Crystals that contain selenium: calculated volume per atom, density, formation energy and band gap

Calculations with the unnamed code at the HSE06 level supply the volume per atom, density, formation energy and band gap of the 15 crystals that contain selenium assembled in the table.

```
crystal        structure  volume per atom (Å³)  density (g/cm³)  formation energy (eV/atom)  band gap (eV)
Cd4HgTe4Se           R3m                 34.03              6.0                      -0.558          0.770
Li2In4Bi2SeS3         C2                 27.98              5.3                      -0.623          0.000
PbSe           CsCl type                 26.37              9.0                      -0.342          0.000
Sn4TeSeS6            R3m                 25.32              4.8                      -0.367          1.056
Ta2Se5              C2/c                 24.79              7.2                      -0.611          0.428
ZnGeSe3              R-3                 24.13              5.2                      -0.317          0.697
MgZn3Se4              Cc                 23.97              4.6                      -0.998          2.606
Ca5SeS4             C2/m                 23.73              2.9                      -2.301          3.233
ZnAg2SiSe2S2          C2                 22.65              4.9                      -0.532          1.844
InAuSe2             R-3m                 22.14              8.8                      -0.230          0.000
ZnCu2SnSe2S2        Fmm2                 21.77              5.1                      -0.551          0.908
Al2Au2SeS3            C2                 21.70              6.0                      -0.693          2.486
AlTlCu2SeS3           P1                 21.25              5.2                      -0.620          1.178
Cu8Se3O            F-43m                 21.21              5.0                      -0.154          2.446
SeO3                R-3c                  9.32              5.7                      -0.052          2.473
```

On the whole, the band gap and the density move in opposite directions: where the band gap is larger, the density is usually lower. A counterexample is provided by Al2Au2SeS3, whose band gap is larger than that of ZnCu2SnSe2S2 (2.486 eV against 0.908 eV) while its density is higher (6.0 g/cm³ against 5.1 g/cm³). The 7 crystals that contain sulfur have a mean density of 4.9 g/cm³, compared with 6.4 g/cm³ for the remainder. At one end of the range of densities stands PbSe with 9.0 g/cm³, at the other Ca5SeS4 with 2.9 g/cm³.